### Point defects in crystals that contain titanium: gap between filled and empty levels and maximum atomic spin moment

Listed are 10 point defects in crystals that contain titanium together with their gap between filled and empty levels and maximum atomic spin moment. The numbers come from calculations with PBEsol, run in VASP.

<table>
<tr><th>crystal</th><th>crystal structure</th><th>defect</th><th>gap between filled and empty levels (eV)</th><th>max. spin moment of an atom (μB)</th></tr>
<tr><td>HfTiO4</td><td>Pmc2_1</td><td>6.25% N</td><td>0.63</td><td>0.496</td></tr>
<tr><td>Ba2SrTi3O9</td><td>Amm2</td><td>5.56% N</td><td>0.40</td><td>0.468</td></tr>
<tr><td>Ba3Ti2SnO9</td><td>Cmm2</td><td>5.56% N</td><td>0.12</td><td>0.503</td></tr>
<tr><td>Ba2TiSnO6</td><td>Amm2</td><td>N-doped, cell of 30 atoms</td><td>0.11</td><td>0.498</td></tr>
<tr><td>Sr2TiO4</td><td>I4/mmm</td><td>Fe-doped, cell of 35 atoms</td><td>0.10</td><td>1.673</td></tr>
<tr><td>SrTiO3</td><td>P4/mmm</td><td>16.7% N, +1% biaxial strain in the (001) plane</td><td>0.00</td><td>0.444</td></tr>
<tr><td>TiMnO3</td><td>R3c</td><td>Bi-doped, cell of 40 atoms</td><td>0.00</td><td>4.199</td></tr>
<tr><td>TiO2</td><td>Pbcn</td><td>12.5% Ga</td><td>0.00</td><td>0.115</td></tr>
<tr><td>TiPtSn</td><td>half-Heusler</td><td>V-doped, cell of 24 atoms</td><td>0.00</td><td>1.295</td></tr>
<tr><td>TiNi4SiO8</td><td>F-43m</td><td>Sb-doped, cell of 28 atoms</td><td>0.00</td><td>1.516</td></tr>
</table>

Knowing the gap between filled and empty levels of a crystal here tells you little about its maximum atomic spin moment, because the two do not track each other in any clear way.